## The gap between filled and empty levels and maximum atomic spin moment of nitrogen interstitials in crystals that contain nitrogen

The 11 nitrogen interstitials in crystals that contain nitrogen in the table below are compared by their gap between filled and empty levels and maximum atomic spin moment. Every entry is a calculated value, obtained with HSE06@PBE as implemented in GPAW. Relaxation of the crystal structures preceded these calculations and was carried out with PBEsol.

\begin{tabular}{lrrrr}
\hline
crystal & crystal structure & defect & gap between filled and empty levels (eV) & max. spin moment of an atom (μB) \\
\hline
Hf3Ge3N8 & R3 & N interstitial, cell of 29 atoms & 1.259 & 0.151 \\
AlBN2 & Pm & N interstitial, cell of 33 atoms & 1.406 & 0.183 \\
Si3N4 & I-43d & N interstitial, cell of 29 atoms & 1.475 & 0.182 \\
Si5GeN8 & I-4 & N interstitial, cell of 29 atoms & 1.581 & 0.185 \\
GaAl3N4 & P-42m & N interstitial, −3\% biaxial strain in the (001) plane, cell of 33 atoms & 1.726 & 0.224 \\
Al5GaN6 & P31m & N interstitial, cell of 37 atoms & 1.756 & 0.220 \\
AlN & wurtzite & N interstitial, cell of 49 atoms & 2.066 & 0.204 \\
Ge3N4 & P31c & N interstitial, cell of 29 atoms & 2.080 & 0.177 \\
GaAlN2 & P-4m2 & N interstitial, cell of 33 atoms & 2.386 & 0.236 \\
Si4SeN4O & Cm & N interstitial, cell of 31 atoms & 2.513 & 0.275 \\
Si2GeN4 & P2\_1/m & N interstitial, cell of 29 atoms & 2.817 & 0.293 \\
\hline
\end{tabular}

Among these crystals, the N interstitial in Si2GeN4 has the largest maximum atomic spin moment, at 0.293 μB, and the N interstitial in Hf3Ge3N8 the smallest, at 0.151 μB. There is a general tendency for the gap between filled and empty levels to be larger where the maximum atomic spin moment is larger. One departure from the rule concerns the N interstitial in Si5GeN8 and the N interstitial in Ge3N4. Although the N interstitial in Si5GeN8 has the larger maximum atomic spin moment (0.185 μB, compared with 0.177 μB), its gap between filled and empty levels of 1.581 eV is smaller than the 2.080 eV of the N interstitial in Ge3N4.